The band gaps of crystals that contain scandium

Calculations with GLLB-SC in GPAW give the band gaps of the 9 crystals that contain scandium listed below. Before these calculations, all structures were relaxed with a different method, HSE06. Mean atomic masses are given by the formula of each crystal and are not results of the calculations.

| crystal | band gap (eV) | mean atomic mass (u) |
|---|---|---|
| Sc3AlN4 (Amm2) | 4.55 | 27.2 |
| ScAl3N4 (Amm2) | 5.35 | 22.7 |
| ScCuSe2 (R-3m) | 2.29 | 66.6 |
| ScBN2 (P3m1) | 3.95 | 20.9 |
| ScVO4 (I4_1/amd) | 4.65 | 26.6 |
| ScAlN2 (Cmmm) | 4.69 | 25.0 |
| CuScO2 (R-3m) | 4.37 | 35.1 |
| ScCuS2 (R-3m) | 2.87 | 43.2 |
| Sc2SeC (R3m) | 1.88 | 45.2 |

Of all entries, ScAl3N4 shows the largest band gap and Sc2SeC the smallest band gap. Crystals with a higher mean atomic mass mostly have a smaller band gap. The tendency does not hold for ScVO4 and ScBN2. The mean atomic mass of ScVO4 is higher (26.6 u against 20.9 u), but its band gap is larger (4.65 eV against 3.95 eV). A mean band gap of 4.86 eV holds for the 3 crystals that contain aluminium, against 3.33 eV for the rest.